# Computed volume per atom and net spin moment per atom outside the frozen 4f shells for crystals that contain tin

Calculations with PBE, run in VASP, provide the volume per atom and net spin moment per atom outside the frozen 4f shells of the 10 crystals that contain tin below. Unlike the other columns, the mean atomic mass follows directly from the formula, not from the calculations.

| crystal | volume per atom (Å³) | mean atomic mass (u) | net moment per atom, without frozen 4f (μB) |
|---|---|---|---|
| Nd3Ni2Sn7 (Cmmm) | 24.37 | 115.09 | 0.000 |
| NdFeSn (Amm2) | 22.30 | 106.27 | 0.626 |
| Tb4CrGa6Sn6 (Im-3m) | 22.21 | 106.96 | 0.106 |
| Sm5CoRh7Sn15 (Pm) | 21.73 | 118.28 | 0.000 |
| Er2Ni2Sn (P4/mbm) | 19.33 | 114.12 | 0.000 |
| Sm3Co4Sn2As2 (Immm) | 18.89 | 97.64 | 0.277 |
| Sm2Ni3Sn (P6_3/mmc) | 18.15 | 99.25 | 0.000 |
| Dy3Fe6Sn2 (Im-3m) | 17.84 | 96.36 | 1.065 |
| HoMn6Zn2Sn4 (P6/mmm) | 17.10 | 84.63 | 1.146 |
| SmMn6Ge2Sn4 (P6/mmm) | 16.77 | 84.62 | 0.978 |

A similar mean atomic mass does not mean a similar net spin moment per atom outside the frozen 4f shells: Sm3Co4Sn2As2 has 97.64 u and 0.277 μB, Dy3Fe6Sn2 has 96.36 u and 1.065 μB. As a rule, the net spin moment per atom outside the frozen 4f shells is smaller where the mean atomic mass is higher, with some exceptions. One exception involves Tb4CrGa6Sn6 and Sm2Ni3Sn. The mean atomic mass of Tb4CrGa6Sn6 (106.96 u) exceeds that of Sm2Ni3Sn (99.25 u), while its net spin moment per atom outside the frozen 4f shells (0.106 μB) is larger than that of Sm2Ni3Sn (0.000 μB). Whether all of these crystals can be made does not follow from such calculations. Some exist only on paper.